# Calculated mean nearest-neighbour distance and formation energy of crystals of space group Amm2 that contain oxygen

Listed in the table are the mean nearest-neighbour distance and formation energy of 12 crystals of space group Amm2 that contain oxygen, computed with MACE-MPA-0 using the MACE 0.3.16 code. These results do not show that every crystal listed can be made. Some of them have so far existed only on paper.

```
crystal     mean nearest-neighbour distance (Å)  formation energy (eV/atom)
Ba2LaNbO6                                  2.17                       -3.03
K3TaNb2O9                                  2.10                       -2.67
SrTi2PbO6                                  1.99                       -2.89
SrCaSn2O6                                  2.14                       -2.30
Sr2TiSnO6                                  2.10                       -2.81
RbTaO3                                     2.13                       -2.72
BaTi2PbO6                                  2.03                       -2.85
ZrTi3N4O2                                  1.91                       -2.05
ZrHf6SnO16                                 2.06                       -3.40
LaNbPb2O6                                  2.10                       -2.34
CaTi2PbO6                                  1.97                       -2.89
Li2NbSbO6                                  1.93                       -2.08
```

Of all the crystals in the table, Ba2LaNbO6 has the largest mean nearest-neighbour distance, at 2.17 Å, and ZrTi3N4O2 the smallest mean nearest-neighbour distance, at 1.91 Å. The mean nearest-neighbour distance and the formation energy seem to vary independently in this set of crystals, with no clear pattern linking them. For CaTi2PbO6 1.97 Å, SrTi2PbO6 1.99 Å, BaTi2PbO6 2.03 Å, where one element is replaced by the next one down the same group, the mean nearest-neighbour distance goes up at each step.